Maximum atomic spin moment and band gap on the k-point mesh for a set of crystals of space group P1

Here we list maximum atomic spin moment and band gap on the k-point mesh for 8 crystals of space group P1. The calculations used r2SCAN and were run in VASP. Before these calculations, all structures had been relaxed with PBE+U. Gaps under 0.1 eV are given as zero. The mean atomic mass is given by the formula of each crystal. It is not a result of the calculations.

| crystal | max. spin moment of an atom (μB) | mean atomic mass (u) | gap on the k-point mesh (eV) |
|---|---|---|---|
| VCrOF5 | 2.83 | 26.7 | 1.27 |
| Mg2MnFe2O5 | 4.45 | 29.5 | 1.09 |
| CaCr2Ni2O8 | 1.65 | 30.0 | 0.00 |
| Rb2CrSi3O9 | 2.07 | 30.1 | 0.54 |
| V2InSe2O10 | 1.82 | 35.6 | 0.00 |
| BaCo2Ge2O8 | 3.00 | 40.6 | 0.74 |
| Ba3Sr2V5O14 | 2.03 | 44.4 | 0.31 |
| La4TiV2O12 | 0.95 | 47.2 | 0.66 |

The table shows a trend. Where the maximum atomic spin moment is larger, the band gap on the k-point mesh is mostly larger. The trend does not hold for V2InSe2O10 and La4TiV2O12. Maximum atomic spin moment: 1.82 μB for V2InSe2O10, 0.95 μB for La4TiV2O12. Band gap on the k-point mesh: 0.00 eV for V2InSe2O10, 0.66 eV for La4TiV2O12. So V2InSe2O10 has the larger maximum atomic spin moment, but its band gap on the k-point mesh is smaller. The largest maximum atomic spin moment belongs to Mg2MnFe2O5 (4.45 μB). The smallest maximum atomic spin moment belongs to La4TiV2O12 (0.95 μB).